Crystals of space group Immm: volume per atom and density of states near the Fermi level

This table lists the volume per atom and density of states near the Fermi level of 11 crystals of space group Immm, as calculated with PBE in GPAW.

\begin{tabular}{lrr}
\hline
crystal & volume per atom (Å³) & DOS within 0.2 eV of the Fermi level (states/eV per atom) \\
\hline
Ba3SrBi2 & 45.025 & 0.481 \\
Zr2NbO6 & 10.832 & 0.656 \\
InNi2Bi & 17.643 & 0.639 \\
HfTa4C5 & 11.461 & 0.270 \\
TiTa2C3 & 10.909 & 0.309 \\
ZrTi4N5 & 10.142 & 0.418 \\
Ta2MoSi6 & 14.419 & 0.275 \\
GaIn2S3 & 21.725 & 0.323 \\
Sc3CoC4 & 11.108 & 0.386 \\
FeW2B2 & 10.385 & 0.563 \\
ZrNb4N5 & 10.997 & 0.367 \\
\hline
\end{tabular}

With 0.656 states/eV per atom, Zr2NbO6 has the highest density of states near the Fermi level listed, while HfTa4C5 has the lowest at 0.270 states/eV per atom. In these data, volume per atom and density of states near the Fermi level do not appear to be related in any clear way.

PBE usually gives volumes slightly larger than measured, and so densities slightly too low.